**Table of mean nearest-neighbour distance and density: crystals of space group Fm-3m that contain sulfur**

For this sheet I ran PBE calculations in Quantum ESPRESSO on 9 crystals of space group Fm-3m that contain sulfur. The table gives the resulting mean nearest-neighbour distance and density. I obtained the mean atomic mass from the formula of each crystal, not from the calculations.

| crystal | mean atomic mass (u) | mean nearest-neighbour distance (Å) | density (g/cm³) |
|---|---|---|---|
| Ca6Ge2SO | 43.38 | 2.6236 | 2.90 |
| Ca2SbPS6 | 42.52 | 2.5299 | 3.16 |
| Cs6TeSF2 | 99.51 | 3.1498 | 4.20 |
| Zn3WS6 | 57.23 | 2.5513 | 4.44 |
| Ba3WS6 | 78.82 | 2.7014 | 4.44 |
| Sr2CuWS6 | 61.50 | 2.5773 | 4.71 |
| Cd3WS6 | 71.34 | 2.5963 | 4.97 |
| Ba2TaBiS6 | 85.70 | 2.6965 | 5.26 |
| WPb3S6 | 99.78 | 2.6434 | 6.29 |

Among these crystals, the mean nearest-neighbour distance of Cs6TeSF2 is largest, at 3.1498 Å, while that of Ca2SbPS6 is smallest, at 2.5299 Å. Crystals with a larger mean nearest-neighbour distance mostly have a higher mean atomic mass as well. Not every pair follows this. For Ca6Ge2SO the mean nearest-neighbour distance is 2.6236 Å and for Sr2CuWS6 it is 2.5773 Å, so Ca6Ge2SO has the larger mean nearest-neighbour distance, yet the mean atomic mass of Ca6Ge2SO, 43.38 u, is lower than that of Sr2CuWS6, 61.50 u. Nearly the same mean nearest-neighbour distance does not mean the same mean atomic mass here: Ca6Ge2SO has 2.6236 Å and 43.38 u, WPb3S6 has 2.6434 Å and 99.78 u.